**The change in volume per atom and distance to the site's neighbours of point defects in crystals that contain germanium**

Using PBEsol in GPAW 26.7.0, I worked out the change in volume per atom and distance to the site's neighbours for 12 point defects in crystals that contain germanium, and these calculated values make up the table below.

\begin{tabular}{lrrrr}
\hline
crystal & crystal structure & defect & change in volume (\%) & mean distance to neighbours (Å) \\
\hline
Si2GeN4 & Cc & 25\% B & -5.09 & 1.6055 \\
Ge3N4 & P6\_3/m & 8.33\% Al & 0.30 & 1.8550 \\
HfGeO4 & Pmn2\_1 & V-doped, cell of 24 atoms & -3.01 & 1.9480 \\
Ge7C & P-3m1 & 16.7\% B & 0.08 & 2.2507 \\
Ti4Co7Ge6 & Im-3m & Fe-doped, cell of 34 atoms & -0.10 & 2.3647 \\
Y2MgGe2 & P4/mbm & 25\% Si & -0.74 & 2.4599 \\
GeSn & zinc blende & 12.5\% Al & -2.59 & 2.5023 \\
Si7Ge4Sn & Cm & In-doped, cell of 36 atoms & 1.15 & 2.5252 \\
Si5Ge7 & Cm & 6.67\% In & 1.43 & 2.5444 \\
SiGe2 & P3m1 & 4.17\% Sb & 1.59 & 2.5894 \\
WSiGe & P4/mmm & 12.5\% Zn & 0.42 & 2.6651 \\
Ge & Ia-3 & 3.12\% Sb & 1.73 & 2.6857 \\
\hline
\end{tabular}

- Of the crystals in the table, Ge with 3.12% Sb has the largest distance to the site's neighbours (2.6857 Å) and Si2GeN4 with 25% B has the smallest distance to the site's neighbours (1.6055 Å).
- There is a general tendency for the distance to the site's neighbours to be larger where the change in volume per atom is larger.
- One exception concerns Ge3N4 with 8.33% Al and GeSn with 12.5% Al. The change in volume per atom is larger for Ge3N4 with 8.33% Al (0.30 %) than for GeSn with 12.5% Al (−2.59 %), while the distance to the site's neighbours of Ge3N4 with 8.33% Al, at 1.8550 Å, is smaller than that of GeSn with 12.5% Al, at 2.5023 Å.